Table of calculated density, lattice parameter a and band gap for crystals of space group Imm2 that contain antimony

For 7 crystals of space group Imm2 that contain antimony, the density, lattice parameter a and band gap were calculated with PBEsol+D3(BJ) using SIESTA 5.4.2. The results are collected in the following table. The mean atomic mass requires no calculation of the crystal, as it is fixed by the chemical formula.

```
crystal     density (g/cm³)   a (Å)  band gap (eV)  mean atomic mass (u)
Al7Sb4P3                3.7  4.1339            0.6                  54.9
Ga7Sb4P3                5.2  4.1079            0.2                  76.3
AlIn2SbAs2              5.2  4.2841            0.2                  88.0
AlIn4Sb5                5.5  4.5409            0.2                 109.5
GaIn4SbAs4              5.7  4.3015            0.0                  95.0
Ga2InSb3                5.7  4.3888            0.0                 103.3
GaIn4Sb5                5.8  4.5363            0.0                 113.8
```

The largest lattice parameter a in the table belongs to AlIn4Sb5 (4.5409 Å), the smallest to Ga7Sb4P3 (4.1079 Å). There is a general tendency for the lattice parameter a to be larger in crystals with a higher mean atomic mass. Not every pair follows the trend, however. Ga7Sb4P3 has a higher mean atomic mass than Al7Sb4P3, with 76.3 u compared with 54.9 u, but its lattice parameter a of 4.1079 Å is smaller than the 4.1339 Å of Al7Sb4P3.